Crystals of space group Pm that contain nitrogen: calculated lattice parameter c and formation energy

This table gives the lattice parameter c and formation energy for 8 crystals of space group Pm that contain nitrogen. The values come from calculations with vdW-DF-C09, done in SIESTA 5.4.2.

| crystal | c (Å) | formation energy (eV/atom) |
|---|---|---|
| SiGe5N8 | 8.05 | -0.4433 |
| HfGe5N8 | 8.18 | -0.4889 |
| Ge5SnN8 | 8.21 | -0.1728 |
| Si2Ge3SnN8 | 8.14 | -0.5000 |
| Ge3Sn3N8 | 8.39 | -0.0113 |
| SiGe3Sn2N8 | 8.28 | -0.2533 |
| Si3Ge3N8 | 7.89 | -0.7926 |
| GaIn3SbN3 | 7.02 | 0.0392 |

For these crystals, the lattice parameter c and the formation energy appear unrelated. The lattice parameter c ranges from 7.02 Å for GaIn3SbN3 to 8.39 Å for Ge3Sn3N8. If only the 4 crystals that contain tin are counted, the mean lattice parameter c is 8.26 Å. The other crystals give a mean of 7.79 Å.